# Mean nearest-neighbour distance, density and net spin moment per atom of crystals of three elements

Collected here are 8 crystals of three elements together with their mean nearest-neighbour distance, density and net spin moment per atom, as calculated in the unnamed code with PBEsol.

```
crystal   structure  mean nearest-neighbour distance (Å)  density (g/cm³)  net moment per atom (μB)
MnGaPt     P6_3/mmc                                2.542             12.5                       1.1
Fe4CoNi5     P4/mmm                                2.451              9.0                       1.5
LiFe6Ge4       R-3m                                2.416              7.8                       0.8
GdYN2         P-6m2                                2.317              6.7                       1.8
LaMnSi       P4/nmm                                2.597              6.2                       0.6
FeCu3Se4      P-43m                                2.359              5.8                       0.4
NbMnO4         P2/c                                1.935              5.5                       0.7
MgCoO2         R-3m                                2.083              5.2                       0.8
```

Among these crystals, MgCoO2 has the lowest density, 5.2 g/cm³, and MnGaPt the highest, 12.5 g/cm³. On the whole, the density is higher where the mean nearest-neighbour distance is larger, although the rule is not strict. Not every pair fits, however. Compared with Fe4CoNi5, LaMnSi has the larger mean nearest-neighbour distance, 2.597 Å against 2.451 Å, and still its density of 6.2 g/cm³ is lower than the 9.0 g/cm³ of Fe4CoNi5.